### Calculated lattice parameter c and density for crystals with the hcp structure

Below are 6 crystals with the hcp structure. For each one, the table gives lattice parameter c and density. The values come from TM calculations in VASP 6.6.1.

```
crystal   c (Å)  density (g/cm³)
Ir       4.4111            22.57
Co       3.9844             9.37
Cu       4.1111             9.31
Nb       5.1709             8.43
In       5.2467             7.61
Ti       4.6290             4.64
```

The highest density in the table belongs to Ir. The lowest belongs to Ti. Compare density and lattice parameter c. In most cases, the crystal with the higher density has the smaller lattice parameter c. Ir and Co are one exception. The density of Ir is higher (22.57 g/cm³ against 9.37 g/cm³). But its lattice parameter c is larger (4.4111 Å against 3.9844 Å).